### Surface energy, mean nearest-neighbour distance, electron affinity and band gap for a set of films that contain gallium

This table gives surface energy, mean nearest-neighbour distance, electron affinity and band gap for 11 films that contain gallium. None of these values are measured. They come from PBEsol calculations carried out in VASP.

| crystal | crystal structure | film | surface energy (J/m²) | mean nearest-neighbour distance (Å) | electron affinity (eV) | band gap (eV) |
|---|---|---|---|---|---|---|
| Al2GaP3(100) | I-4m2 | 5.8 Å | 1.016 | 2.340 | 5.2 | 0.381 |
| GaIn3N4(010) | Cm | 5.2 Å | 1.506 | 2.000 | 4.8 | 0.479 |
| GaCu2BS4(100) | I-4 | 10.2 Å | 1.100 | 2.023 | 4.5 | 0.957 |
| GaInP2(11-20) | R3m | 10.0 Å | 0.702 | 2.386 | 4.3 | 0.941 |
| Al2GaInS6(010) | Cm | 3.7 Å | 0.461 | 2.227 | 4.2 | 1.432 |
| GaIn2As3(100) | I-4m2 | 8.4 Å | 0.567 | 2.539 | 4.0 | 0.820 |
| Al2Ga3AsP4(010) | Cm | 3.9 Å | 0.710 | 2.302 | 3.8 | 1.843 |
| Al3Ga2As5(11-20) | R3m | 4.0 Å | 0.625 | 2.398 | 3.8 | 1.696 |
| Ga3In2SbAs4(11-20) | R3m | 4.2 Å | 0.456 | 2.468 | 3.7 | 1.375 |
| AlGaIn3As5(11-20) | R3m | 4.2 Å | 0.484 | 2.483 | 3.7 | 1.574 |
| GaBN2(11-20) | P3m1 | 7.2 Å | 0.742 | 1.603 | 3.2 | 2.084 |

The band gap is largest for GaBN2(11-20) (2.084 eV) and smallest for Al2GaP3(100) (0.381 eV). The band gap and the electron affinity tend to move in opposite directions here: a larger band gap usually comes with a smaller electron affinity. The trend does not hold for GaCu2BS4(100) and GaIn2As3(100). The band gap is 0.957 eV for GaCu2BS4(100) and 0.820 eV for GaIn2As3(100), while the electron affinity is 4.5 eV and 4.0 eV respectively, so the electron affinity of GaCu2BS4(100) is larger. Likewise, Al2Ga3AsP4(010) has a larger band gap than Ga3In2SbAs4(11-20) (1.843 eV and 1.375 eV), but its electron affinity is larger than that of Ga3In2SbAs4(11-20): 3.8 eV for Al2Ga3AsP4(010) compared with 3.7 eV for Ga3In2SbAs4(11-20).